**Volume per atom and density of crystals that contain manganese**

We report here the volume per atom and density of 8 crystals that contain manganese, as calculated at the PBE level in the unnamed plane-wave code. The column for mean atomic mass requires no calculation, since it is fixed by the formula of each crystal.

```json
[
  {"crystal": "MnSi4", "structure": "Im-3m", "volume per atom (Å³)": 14.90, "mean atomic mass (u)": 33, "density (g/cm³)": 3.73},
  {"crystal": "MnWB4", "structure": "P6/mmm", "volume per atom (Å³)": 8.25, "mean atomic mass (u)": 47, "density (g/cm³)": 9.46},
  {"crystal": "MnO2", "structure": "rutile", "volume per atom (Å³)": 9.74, "mean atomic mass (u)": 29, "density (g/cm³)": 4.94},
  {"crystal": "Mn3O", "structure": "Cu3Au type", "volume per atom (Å³)": 10.88, "mean atomic mass (u)": 45, "density (g/cm³)": 6.90},
  {"crystal": "KMnBr3", "structure": "cubic perovskite", "volume per atom (Å³)": 30.87, "mean atomic mass (u)": 67, "density (g/cm³)": 3.59},
  {"crystal": "MnSe", "structure": "rock salt", "volume per atom (Å³)": 19.61, "mean atomic mass (u)": 67, "density (g/cm³)": 5.67},
  {"crystal": "MnCu2", "structure": "P-3m1", "volume per atom (Å³)": 11.55, "mean atomic mass (u)": 61, "density (g/cm³)": 8.72},
  {"crystal": "MnS", "structure": "rock salt", "volume per atom (Å³)": 16.64, "mean atomic mass (u)": 43, "density (g/cm³)": 4.34}
]
```

A higher density is, on the whole, accompanied by a smaller volume per atom. The comparison of MnSe with MnSi4 runs counter to this trend. Although MnSe has the higher density of the two (5.67 g/cm³ against 3.73 g/cm³), its volume per atom is larger (19.61 Å³ against 14.90 Å³). Although MnSe has the larger volume per atom, it is the denser of the two because its atoms are heavier on average, 67 u against 33 u for MnSi4. Values of the density range from 3.59 g/cm³ for KMnBr3 to 9.46 g/cm³ for MnWB4.